Using UPET and PET-OMat-S, the change in volume per atom and distance to the site's neighbours were calculated for 9 point defects in crystals that contain molybdenum, as listed in the table below.

```
crystal       crystal structure                      defect  change in volume (%)  mean distance to neighbours (Å)
Ca2WMoO8                    I-4   Y-doped, cell of 24 atoms                -4.553                             2.39
Mo2C                      P-31m  Mn-doped, cell of 27 atoms                -0.878                             2.03
Zr3Ta3Mo2Si4               Amm2   W-doped, cell of 24 atoms                -0.090                             3.05
NbAl10Mo                    R-3                     2.5% Zn                 0.044                             2.83
W3MoSi7Ge                  Amm2  Ti-doped, cell of 24 atoms                 0.289                             2.63
Nb2WMo                     P2/m                    6.25% Sc                 0.326                             2.84
TiMo2SiC4                  P3m1                    8.33% Ta                 0.533                             2.08
CrMo3N4                   P-6m2  In-doped, cell of 32 atoms                 1.906                             2.33
AlMoSi                   P3_212  In-doped, cell of 27 atoms                 1.964                             2.77
```

The distance to the site's neighbours ranges from 2.03 Å for Mn-doped Mo2C up to 3.05 Å for W-doped Zr3Ta3Mo2Si4. Knowing the distance to the site's neighbours of a crystal in this table tells you little about its change in volume per atom.